### Density, elastic constant C44 and elastic constant C33 for a set of crystals that contain arsenic

The table below lists the density, elastic constant C44 and elastic constant C33 of 6 crystals that contain arsenic, all calculated with PBEsol in Quantum ESPRESSO.

```
crystal,structure,density (g/cm³),C44 (GPa),C33 (GPa)
AlIn3As4,P3m1,5.198,22.2,111
AlBAs2,P-4m2,4.319,73.3,189
AlGaSbAs,R3m,4.748,29.9,120
CdAs2,I4_122,5.874,31.6,91
Al3B2As3P2,R3m,3.570,43.7,224
Al4SbAs2P,R3m,3.594,32.4,137
```

The density is highest for CdAs2, at 5.874 g/cm³, and lowest for Al3B2As3P2, at 3.570 g/cm³. As a rough rule in this table, the density is lower for crystals whose elastic constant C33 is higher, although not every pair follows it. One pair that goes against the trend is AlBAs2 and Al4SbAs2P. The elastic constant C33 is 189 GPa for AlBAs2 and 137 GPa for Al4SbAs2P, while the density is 4.319 g/cm³ and 3.594 g/cm³, so the density of AlBAs2 is higher despite its higher elastic constant C33.